**Calculated minimum direct gaps for crystals that contain selenium**

For 8 crystals that contain selenium the calculated minimum direct gaps are given below. The calculations used SCAN and were run in VASP. These calculations start from structures relaxed earlier with PBEsol. The mean atomic mass needs no calculation, since it follows from the formula of each crystal.

```
crystal      structure  mean atomic mass (u)  minimum direct gap (eV)
Pb4Se3S         P4/mmm                137.22                    0.416
AlInSe3            R-3                 75.74                    0.895
Zr3HfSe8         I-42m                 90.33                    1.010
HfSe2           P2_1/c                112.14                    1.107
ZnSe       zinc blende                 72.18                    1.853
Mg2SeS            Pmmn                 39.91                    2.638
Li4TeSeO8         Amm2                 25.88                    3.033
Mg6SeS5           P3m1                 32.09                    3.422
```

There is a tendency for the mean atomic mass to go down as the minimum direct gap goes up, with some exceptions. For HfSe2 and AlInSe3 the order is different: HfSe2 has the larger minimum direct gap (1.107 eV versus 0.895 eV), while its mean atomic mass (112.14 u) is higher than that of AlInSe3 (75.74 u).